Defect formation energy, maximum gap near the Fermi level and maximum shift of a host atom: oxygen vacancies in crystals that contain oxygen

This table holds calculated defect formation energy, maximum gap near the Fermi level and maximum shift of a host atom for 11 oxygen vacancies in crystals that contain oxygen. The method is PBEsol, and the program is the unnamed code.

```
crystal,crystal structure,defect,defect formation energy (eV),max. gap near the Fermi level (eV),max. shift of a host atom (Å)
ScZn3AlO6,R3m,"O vacancy (site 2 of 6), cell of 32 atoms",3.835,2.4,0.26
CaSO4,Cmcm,"O vacancy (site 1 of 2), cell of 47 atoms",3.095,5.4,0.17
SrSO3,P2_1/m,"O vacancy (site 1 of 2), cell of 29 atoms",3.630,2.8,0.19
SrCaAu4O8,I-4,"O vacancy (site 1 of 2), cell of 27 atoms",2.206,1.2,0.33
Ca2Ti2MnO8,C2/m,"O vacancy (next to 2 Ti), cell of 25 atoms",5.678,1.2,0.58
LaGaSe2O,Pca2_1,"O vacancy, cell of 39 atoms",5.301,0.6,0.58
SnO2,P4_2/mnm,"O vacancy, cell of 23 atoms",1.489,1.1,0.08
La2O3,Ia-3,"O vacancy, cell of 39 atoms",0.563,2.8,0.20
ZrO2,P4_2/nmc,"O vacancy, cell of 23 atoms",5.944,2.8,0.09
Mg2Al3GaO8,R-3m,"O vacancy (next to 3 Al and 1 Mg), cell of 27 atoms",6.717,2.0,0.15
SnSiO4,C222_1,"O vacancy (site 2 of 2), cell of 23 atoms",3.446,3.1,0.53
```

Sorting by maximum gap near the Fermi level does not bring the maximum shift of a host atom into any clear order. The energies are for neutral defects, and the reference for added or removed atoms is the pure elements.